The values in the table were obtained from PBEsol calculations in VASP 6.6.1 and cover the band gaps of 9 crystals of 5 elements. No calculation was needed for the mean atomic mass, which followed from the formula.

\begin{tabular}{lrr}
\hline
crystal & band gap (eV) & mean atomic mass (u) \\
\hline
Al2GaBSb2As2 (Cm) & 0.154 & 66 \\
NaY3TeSeS3 (P-6) & 1.336 & 66 \\
AlGaIn2Sb3As (Amm2) & 0.000 & 96 \\
In12BiSb4AsP6 (Cm) & 0.000 & 97 \\
CsRbLiInCl6 (F-43m) & 2.907 & 55 \\
Cd2SnPb5Te6Se2 (Fmmm) & 0.000 & 144 \\
Sr4Au4Bi2AsP (Imm2) & 0.000 & 139 \\
YBiSbBrO4 (I4/mmm) & 0.811 & 70 \\
Mg5ZnHg2Se4S4 (Imm2) & 1.259 & 65 \\
\hline
\end{tabular}

Crystals with a larger band gap mostly had a lower mean atomic mass. The tendency did not hold for NaY3TeSeS3 and Mg5ZnHg2Se4S4. Although the band gap of NaY3TeSeS3 was larger (1.336 eV, compared with 1.259 eV), its mean atomic mass came out higher (66 u, compared with 65 u). Averaged over the 4 crystals that contain arsenic, the band gap was 0.038 eV. For the other crystals, the mean was 1.263 eV.